This table covers 14 crystals that contain oxygen. For each crystal it gives the density, band gap and volume per atom. The values come from calculations with PBEsol in VASP 6.6.1. Keep in mind that some of these crystals exist only on paper. The calculations do not show which of them can be made.

\begin{tabular}{lrrr}
\hline
crystal & density (g/cm³) & band gap (eV) & volume per atom (Å³) \\
\hline
VAu4O4 (I-42m) & 11.20 & 0.000 & 14.88 \\
InCuSnO4 (Pmc2\_1) & 7.20 & 0.000 & 11.89 \\
WSiGe4O8 (P2/m) & 5.77 & 0.000 & 12.95 \\
Zr2N2O (Cm) & 6.30 & 1.621 & 11.94 \\
ZrHf2O6 (I4/mmm) & 9.44 & 3.504 & 10.64 \\
In2Au2Te3O3 (C2) & 8.20 & 0.000 & 21.34 \\
Zr3HfO8 (C2/c) & 7.28 & 4.080 & 11.02 \\
ZnCu2O4 (spinel) & 5.99 & 0.000 & 10.15 \\
TiGeSn2O8 (P-1) & 6.10 & 1.790 & 11.03 \\
Sr2PbO4 (I4/mmm) & 6.56 & 1.430 & 16.15 \\
Mn2Cd2O7 (Fd-3m) & 6.35 & 0.000 & 10.62 \\
CaGe2O5 (P-1) & 4.84 & 2.681 & 11.39 \\
Zr5HfO6 (P-6) & 8.08 & 0.000 & 12.51 \\
CsTe2O6 (Fd-3m) & 5.63 & 0.000 & 15.88 \\
\hline
\end{tabular}

VAu4O4 has the highest density, with 11.20 g/cm³. CaGe2O5 has the lowest, with 4.84 g/cm³. Sort the crystals by volume per atom. The density then follows no clear trend.

To get the density, divide the mean atomic mass by the volume per atom. Take the mass in u and the volume in Å³. The factor 1.6605 then converts the result to g/cm³. The volume per atom of ZrHf2O6 is 10.64 Å³, close to the 10.62 Å³ of Mn2Cd2O7. Yet the density of ZrHf2O6 is 9.44 g/cm³, while that of Mn2Cd2O7 is 6.35 g/cm³. Take the 3 crystals that contain germanium. Their densities average 5.57 g/cm³. The remaining crystals average 7.48 g/cm³.